Table of volume per atom and density for crystals of space group Pmm2 that contain phosphorus

Listed here are 11 crystals of space group Pmm2 that contain phosphorus with their volume per atom and density. These are calculated values, obtained with PET-MAD-S 1.6 in UPET 0.3.1, not measurements.

```
crystal       volume per atom (Å³)  density (g/cm³)
Co2Ni2As3P                    13.3            7.665
ZnPbSbP                       28.3            6.248
Cd4PTe2Br                     32.6            5.189
In3AsP2                       26.6            5.009
Ga2In2AsP3                    23.5            4.739
Al2In2Sb2AsP                  28.0            4.700
GaIn3P4                       24.3            4.605
Ba2Li2AsP                     26.3            4.152
AlGaIn2P4                     22.9            4.078
Al4Sb2AsP                     25.4            3.735
Mg4PTe2Br                     30.8            3.124
```

Knowing the density of a crystal here tells one little about its volume per atom. Density is the mean atomic mass divided by the volume per atom. With the mass in u and the volume in Å³, multiplying by 1.6605 gives the density in g/cm³. The density ranges from 3.124 g/cm³ for Mg4PTe2Br to 7.665 g/cm³ for Co2Ni2As3P.